Calculated density of states near the Fermi level and maximum atomic spin moment for silicon-doped crystals

This table collects calculated density of states near the Fermi level and maximum atomic spin moment for 12 silicon-doped crystals. The method throughout is r2SCAN, and the program is the unnamed code.

| crystal | crystal structure | defect | DOS within 0.4 eV of the Fermi level (states/eV per atom) | max. spin moment of an atom (μB) |
|---|---|---|---|---|
| Fe6Ge2B | P-62m | Si-doped, cell of 27 atoms | 0.44 | 2.54 |
| Fe3Ge | Fm-3m | Si-doped, cell of 32 atoms | 0.78 | 2.72 |
| TiAlCo2 | Heusler | Si-doped, cell of 32 atoms | 0.33 | 0.88 |
| GaFe3 | Cu3Au type | Si-doped, cell of 32 atoms | 0.43 | 2.59 |
| FeNi3 | Cu3Au type | Si-doped, cell of 32 atoms | 0.66 | 3.23 |
| MnGaCo2 | Heusler | Si-doped, cell of 32 atoms | 0.69 | 3.16 |
| MnGaGe | P4/nmm | Si-doped, cell of 24 atoms | 0.45 | 3.34 |
| VO2 | P4_2/mnm | Si-doped, cell of 24 atoms | 0.36 | 1.54 |
| GaCo | CsCl type | Si-doped, cell of 32 atoms | 0.47 | 0.75 |
| Al2CuO4 | spinel | Si-doped, cell of 28 atoms | 0.25 | 0.57 |
| Fe | bcc | Si-doped, cell of 32 atoms | 0.70 | 2.79 |
| Ga4FeCo3 | P4/mmm | Si-doped, cell of 32 atoms | 0.51 | 2.62 |

Broadly, the density of states near the Fermi level follows the maximum atomic spin moment: a larger maximum atomic spin moment mostly goes with a higher density of states near the Fermi level. Si-doped MnGaGe and Si-doped Fe3Ge show an exception. The maximum atomic spin moment is larger for Si-doped MnGaGe (3.34 μB, against 2.72 μB for Si-doped Fe3Ge), yet the density of states near the Fermi level of Si-doped MnGaGe is lower: 0.45 states/eV per atom against 0.78 states/eV per atom. The density of states near the Fermi level ranges from 0.25 states/eV per atom for Si-doped Al2CuO4 to 0.78 states/eV per atom for Si-doped Fe3Ge.